**Crystals that contain boron and their calculated estimated Vickers hardness and bulk modulus**

For 14 crystals that contain boron, the estimated Vickers hardness and bulk modulus were obtained from PBEsol calculations in VASP and are collected in the following table.

```
crystal     structure  estimated Vickers hardness (GPa)  bulk modulus (GPa)
AlB2Sb3          Imm2                               8.2                  82
GaInBN3          Imm2                              15.3                 206
AlB2P3          I-4m2                              13.9                 131
GaB2PN2         I-4m2                              24.9                 214
GaBN2             R3m                              20.3                 246
AlB2SbP2         P3m1                              11.0                 107
B4AsP3          I-42m                              23.2                 162
B3AsN2          I-4m2                              33.4                 256
In2BAsP2        I-4m2                               4.9                  80
AlB2As3          P3m1                              10.7                 103
Ga3BN4          P-43m                              20.9                 224
BSb       zinc blende                              13.0                 106
In2BAsP2         Imm2                               6.7                  80
AlBSb2            R3m                               5.9                  67
```

Among the crystals considered, B3AsN2 has the highest estimated Vickers hardness, at 33.4 GPa, while the lowest estimated Vickers hardness, 4.9 GPa, is obtained for In2BAsP2 (I-4m2). A tendency for the bulk modulus to be higher in crystals whose estimated Vickers hardness is higher can be seen in the table.

A deviation is observed for GaB2PN2 compared with GaBN2. Its estimated Vickers hardness is higher (24.9 GPa against 20.3 GPa), but its bulk modulus (214 GPa) is lower than that of GaBN2 (246 GPa). When the crystals are grouped, the 5 that contain nitrogen show a mean estimated Vickers hardness of 23.0 GPa, while the remainder show 10.8 GPa.

The synthesizability of these crystals cannot be inferred from calculations of this kind, and a number of them exist only on paper.